Calculated ionisation energy and minimum direct gap of films with (11-20) faces

Using PBEsol as implemented in Quantum ESPRESSO, we obtain the ionisation energy and minimum direct gap of 17 films with (11-20) faces, shown in the table.

```
crystal,crystal structure,film,ionisation energy (eV),minimum direct gap (eV)
Al5As4P(11-20),R3m,6.0 Å,5.417,0.3
SrMg2Bi2(11-20),P-3m1,7.2 Å,4.165,0.4
AlGaAsN(11-20),P3m1,7.1 Å,5.016,0.5
In5SbAs4(11-20),R3m,8.7 Å,4.834,0.8
BaSrHgAs2(11-20),P3m1,6.9 Å,3.943,1.0
SnPbSeS(11-20),R3m,8.4 Å,4.487,1.0
MgCd2O3(11-20),P3m1,6.9 Å,5.705,1.1
Ga2InBiSb2(11-20),P3m1,4.5 Å,4.701,1.2
CsKZn2P2(11-20),–,"8 Å, Cs at the surface",3.043,1.3
Cd5Te4Se(11-20),R3m,6.8 Å,5.308,1.4
ZnHgSeS(11-20),P3m1,6.1 Å,5.850,1.5
CdSe(11-20),wurtzite,6.5 Å,5.831,1.8
Zn4CdSe5(11-20),R3m,4.0 Å,5.791,2.3
Li2TaSbO6(11-20),R-3,10.3 Å,7.161,2.3
Mg3Te2S(11-20),P3m1,6.5 Å,5.654,2.3
MgTe(11-20),–,"9 Å, Te at the surface",5.941,2.7
LaAlO3(11-20),R-3c,10.7 Å,6.310,3.8
```

The minimum direct gap ranges from 0.3 eV for Al5As4P(11-20) to 3.8 eV for LaAlO3(11-20). Crystals with a larger minimum direct gap tend to have a higher ionisation energy as well, although the trend is not strict. Compared with Al5As4P(11-20), CsKZn2P2(11-20) has a larger minimum direct gap (1.3 eV against 0.3 eV) but a lower ionisation energy (3.043 eV against 5.417 eV), contrary to the trend. Averaged over the 4 crystals that contain arsenic, the minimum direct gap is 0.7 eV, compared with 1.8 eV for the rest.